### Density of states near the Fermi level and lattice parameter a of crystals of space group P-62m that contain silicon

The table below lists the density of states near the Fermi level and lattice parameter a of 12 crystals of space group P-62m that contain silicon, which I calculated with PBE in Quantum ESPRESSO.

| crystal | DOS within 0.2 eV of the Fermi level (states/eV per atom) | a (Å) |
|---|---|---|
| PdIrSi | 0.6 | 6.32 |
| Cs3NbAl2Si3 | 1.0 | 7.49 |
| TiCoSi | 0.7 | 6.02 |
| NbMnSi | 0.7 | 6.41 |
| PdPtSi | 0.2 | 6.46 |
| NbCrSi | 0.5 | 6.64 |
| Pt2Si | 0.2 | 6.52 |
| Ni6Si2Ge | 0.4 | 6.51 |
| NiPdSi | 0.2 | 6.15 |
| Pd6SiGe2 | 0.3 | 6.70 |
| Ti3Co3Si2Ge | 0.8 | 6.04 |
| Ta6Si2B | 1.0 | 6.94 |

There is no consistent pattern linking density of states near the Fermi level to lattice parameter a among these entries.